For 9 films that contain oxygen, we calculated the surface energy, band gap, mean nearest-neighbour distance and ionisation energy with PBEsol, using Quantum ESPRESSO, and collect the results here.

| crystal | crystal structure | film | surface energy (J/m²) | band gap (eV) | mean nearest-neighbour distance (Å) | ionisation energy (eV) |
|---|---|---|---|---|---|---|
| HfTiO4(110) | I4_1/amd | 9.5 Å | 0.98 | 3.20 | 1.8574 | 7.527 |
| ZrTiO4(110) | Pmc2_1 | 7.1 Å | 0.43 | 3.52 | 1.8692 | 7.522 |
| TiO2(110) | P4_2/mnm | 9.7 Å | 0.87 | 1.44 | 1.8827 | 7.462 |
| MgZnO2(010) | Cm | 4.9 Å | 1.28 | 2.17 | 1.9007 | 5.657 |
| ScGaO3(10-10) | P6_3/mmc | 8.6 Å | 0.91 | 1.46 | 1.9598 | 5.283 |
| ZrO2(001) | P4_2/mnm | 8.1 Å | 1.95 | 3.04 | 2.0043 | 5.192 |
| Ag2O(111) | Pn-3m | 8.2 Å | 0.59 | 0.57 | 2.0497 | 5.129 |
| In2O3(100) | Pbcn | 4.0 Å | 1.22 | 0.98 | 2.0956 | 6.091 |
| LaYO3(11-20) | P3m1 | 5.7 Å | 1.27 | 2.53 | 2.1984 | 3.889 |

As the mean nearest-neighbour distance rises, the ionisation energy mostly drops, though not in every case. In2O3(100) runs against this trend: its mean nearest-neighbour distance is larger than that of ScGaO3(10-10) (2.0956 Å against 1.9598 Å), yet its ionisation energy, at 6.091 eV, is higher than the 5.283 eV of ScGaO3(10-10). Of all entries, HfTiO4(110) has the highest ionisation energy, at 7.527 eV, and LaYO3(11-20) the lowest, at 3.889 eV. Averaged over the 3 entries that contain titanium, the ionisation energy is 7.504 eV. For the rest it is 5.207 eV.